## Band gaps for a set of crystals of space group Fm-3m

The table lists the band gaps of 9 crystals of space group Fm-3m, calculated with SCAN in VASP 6.6.1. Before these calculations, the crystal structures were relaxed with r2SCAN. Unlike the other columns, the mean atomic mass comes from the formula, not from the calculations.

```json
[
  {"crystal": "Ba2ZrTiO6", "band gap (eV)": 2.809, "mean atomic mass (u)": 51},
  {"crystal": "ZrHfCd2O6", "band gap (eV)": 0.000, "mean atomic mass (u)": 59},
  {"crystal": "BaSrZr2O6", "band gap (eV)": 3.783, "mean atomic mass (u)": 50},
  {"crystal": "Li2PtCl6", "band gap (eV)": 1.954, "mean atomic mass (u)": 47},
  {"crystal": "Rb2ZrCl6", "band gap (eV)": 4.024, "mean atomic mass (u)": 53},
  {"crystal": "Rb2PdCl6", "band gap (eV)": 1.483, "mean atomic mass (u)": 54},
  {"crystal": "Cs2LiLaBr6", "band gap (eV)": 4.498, "mean atomic mass (u)": 89},
  {"crystal": "BaSrHf2O6", "band gap (eV)": 4.185, "mean atomic mass (u)": 68},
  {"crystal": "K2SeBr6", "band gap (eV)": 1.873, "mean atomic mass (u)": 71}
]
```

Sorting by mean atomic mass does not sort the crystals by band gap in any clear way.